The table lists the mean nearest-neighbour distance and density of 9 crystals of space group Amm2 that contain molybdenum, calculated with PBEsol in SIESTA. The mean atomic mass in the table was obtained directly from the formula and not from the calculations.

| crystal | mean nearest-neighbour distance (Å) | density (g/cm³) | mean atomic mass (u) |
|---|---|---|---|
| Ru2W3Mo | 2.69 | 15.6 | 141.60 |
| TiAl4Mo | 2.67 | 4.6 | 41.96 |
| Ta2Co3Mo3 | 2.56 | 12.2 | 103.32 |
| TaWMo2P4 | 2.45 | 9.7 | 85.07 |
| WMoN2 | 2.16 | 12.7 | 76.95 |
| Hf3MoN2 | 2.13 | 12.8 | 109.91 |
| WMoO5 | 1.90 | 6.5 | 51.40 |
| W3MoO12 | 1.83 | 6.2 | 52.47 |
| WMoO6 | 1.80 | 5.6 | 46.97 |

- Across the table, the density and the mean atomic mass mostly increased together.
- The comparison of WMoN2 with Ta2Co3Mo3 ran counter to this: a density of 12.7 g/cm³ against 12.2 g/cm³ came with a mean atomic mass of 76.95 u against 103.32 u, so the mean atomic mass of WMoN2 was lower.
- Although its atoms were heavier, Ta2Co3Mo3 was the less dense of the two, because they took up more room (14.1 Å³ per atom against 10.1 Å³ for WMoN2). Since density is the mean atomic mass divided by the volume per atom, this accounted for the difference.
- The extremes of the density were 15.6 g/cm³ for Ru2W3Mo and 4.6 g/cm³ for TiAl4Mo.